**Volume per atom and density in crystals of three elements**

For 9 crystals of three elements I give here the volume per atom and density. The values come from my own calculations with r2SCAN+rVV10, run in the unnamed code.

```
crystal      structure  volume per atom (Å³)  density (g/cm³)
MnH2O2            C2/m                   8.7              3.4
Al4CoNi         P4/mmm                  14.8              4.2
Ga3B2Sb5           R3m                  24.1              5.8
RuAsS           P2_1/c                  16.1              7.1
Al2CoRu         P4/mmm                  12.3              7.2
WSeS             P-6m2                  19.3              8.4
CdPbO3             R-3                  13.8              8.8
Hf3PbO8           Immm                  12.8              9.4
LuAuSn    half-Heusler                  23.7             11.5
```

Knowing the volume per atom of a crystal in this table tells little about its density. The density of a crystal is its mean atomic mass in u divided by its volume per atom in Å³, times 1.6605 to give g/cm³. The 3 crystals that contain oxygen have a mean volume per atom of 11.8 Å³. The others average 18.4 Å³.